Each row of the table is one of 9 point defects in crystals that contain oxygen, with its maximum atomic spin moment, change in volume per atom and substitution energy as obtained from HSE06 calculations in VASP.

<table>
<tr><th>crystal</th><th>crystal structure</th><th>defect</th><th>max. spin moment of an atom (μB)</th><th>change in volume (%)</th><th>substitution energy (eV)</th></tr>
<tr><td>HfO2</td><td>P4_2/nmc</td><td>Rh-doped, cell of 24 atoms</td><td>0.73</td><td>0.84</td><td>9.902</td></tr>
<tr><td>La2O3</td><td>P-3m1</td><td>Si-doped, cell of 30 atoms</td><td>0.49</td><td>4.82</td><td>8.662</td></tr>
<tr><td>Zr3GeO8</td><td>I-42m</td><td>P-doped, cell of 24 atoms</td><td>0.33</td><td>9.09</td><td>8.006</td></tr>
<tr><td>Al2O3</td><td>R-3c</td><td>Cu-doped, cell of 40 atoms</td><td>1.03</td><td>0.69</td><td>7.470</td></tr>
<tr><td>Li3PO4</td><td>Pmn2_1</td><td>Br-doped, cell of 32 atoms</td><td>0.28</td><td>8.35</td><td>6.696</td></tr>
<tr><td>SiO2</td><td>P6_322</td><td>Br-doped, cell of 36 atoms</td><td>0.19</td><td>2.11</td><td>5.963</td></tr>
<tr><td>InAgO2</td><td>R-3m</td><td>Hg-doped, cell of 28 atoms</td><td>0.07</td><td>1.20</td><td>5.207</td></tr>
<tr><td>MgO</td><td>rock salt</td><td>Ga-doped, cell of 32 atoms</td><td>0.43</td><td>2.09</td><td>5.080</td></tr>
<tr><td>TaInO4</td><td>P2/c</td><td>Zn-doped, cell of 24 atoms</td><td>0.18</td><td>−1.30</td><td>3.485</td></tr>
</table>

At 9.902 eV, the substitution energy of Rh-doped HfO2 is the highest in this set, while Zn-doped TaInO4 has the lowest substitution energy, 3.485 eV. As a general tendency, the substitution energy and the maximum atomic spin moment rise together: crystals whose substitution energy is higher usually have a larger maximum atomic spin moment. One exception is Si-doped La2O3 compared with Cu-doped Al2O3: its substitution energy is higher, 8.662 eV against 7.470 eV, but its maximum atomic spin moment of 0.49 μB is smaller than the 1.03 μB of Cu-doped Al2O3.